## Calculated elastic constant C12, maximum zone-centre phonon frequency without LO shift, elastic constant C33 and formation energy of crystals that contain germanium

The table below lists the elastic constant C12, maximum zone-centre phonon frequency without LO shift, elastic constant C33 and formation energy of 10 crystals that contain germanium, as calculated with MACE-MPA-0 in MACE.

| crystal | structure | C12 (GPa) | max. phonon at Γ, no LO shift (cm⁻¹) | C33 (GPa) | formation energy (eV/atom) |
|---|---|---|---|---|---|
| BaGeSO2 | P4/mmm | 107.8 | 308.00 | 175.3 | -1.54 |
| HfGeN2O | I4mm | 132.5 | 800.78 | 223.2 | -1.24 |
| PdIrGe | P6_3/mmc | 306.6 | 238.58 | 349.6 | -0.09 |
| Al2Ni7Ge2 | P-6m2 | 163.7 | 374.71 | 274.4 | -0.36 |
| NiRu2Si2Ge | P4/mmm | 160.2 | 318.76 | 331.5 | -0.41 |
| Ir8Si7Ge | R3 | 205.7 | 390.87 | 423.6 | -0.54 |
| Pd5Ru2Si2Ge2 | P3m1 | 170.4 | 291.69 | 179.8 | -0.34 |
| Ti3NiPt2Ge3 | I-4m2 | 99.0 | 249.58 | 202.5 | -0.77 |
| Ga3Ge2 | P4/mbm | 121.0 | 158.47 | 41.4 | 0.15 |
| Si3Ge4Pb | P-4m2 | 30.3 | 305.49 | 78.2 | 0.12 |

The table showed a tendency for the elastic constant C12 to be higher in crystals where the elastic constant C33 was higher. One exception was HfGeN2O, whose elastic constant C33 of 223.2 GPa was higher than the 179.8 GPa of Pd5Ru2Si2Ge2, while its elastic constant C12, 132.5 GPa, was lower than that of Pd5Ru2Si2Ge2, 170.4 GPa.